**Table of band gap, mean nearest-neighbour distance and density for crystals of space group Pm that contain nitrogen**

Calculated data: band gap, mean nearest-neighbour distance and density of 12 crystals of space group Pm that contain nitrogen. Method: PBEsol. Program: GPAW. The mean atomic mass is not a calculated result. It follows from the formula.

```
crystal     mean atomic mass (u)  band gap (eV)  mean nearest-neighbour distance (Å)  density (g/cm³)
Na2PNO6                    18.70          3.082                                1.560              2.2
Si5SnN8                    26.51          2.965                                1.757              3.9
ZrSi3Ge2N8                 30.91          2.438                                1.785              4.2
ScAl2InN4                  33.72          2.207                                1.947              4.5
HfGe5N8                    46.69          1.586                                1.859              5.9
Si3Ge2CN8                  25.26          1.490                                1.673              4.0
Si3Sn3N8                   39.46          1.453                                1.820              5.0
V3Al3N8                    24.70          0.748                                1.808              3.4
Mo2Sn2N5F5                 42.45          0.274                                1.921              4.8
Hf2TaCN2                   96.33          0.000                                2.229             14.1
Al2In2AsN3                 50.07          0.000                                2.037              5.4
HfVN2F2                    49.24          0.000                                1.972              6.7
```

- The mean nearest-neighbour distance follows the mean atomic mass in most cases. A higher mean atomic mass tends to mean a larger mean nearest-neighbour distance.
- An example that breaks the trend is Si5SnN8, whose mean atomic mass of 26.51 u is higher than the 24.70 u of V3Al3N8, but whose mean nearest-neighbour distance of 1.757 Å is smaller than the 1.808 Å of V3Al3N8.
- Mean nearest-neighbour distance ranges from 1.560 Å for Na2PNO6 to 2.229 Å for Hf2TaCN2.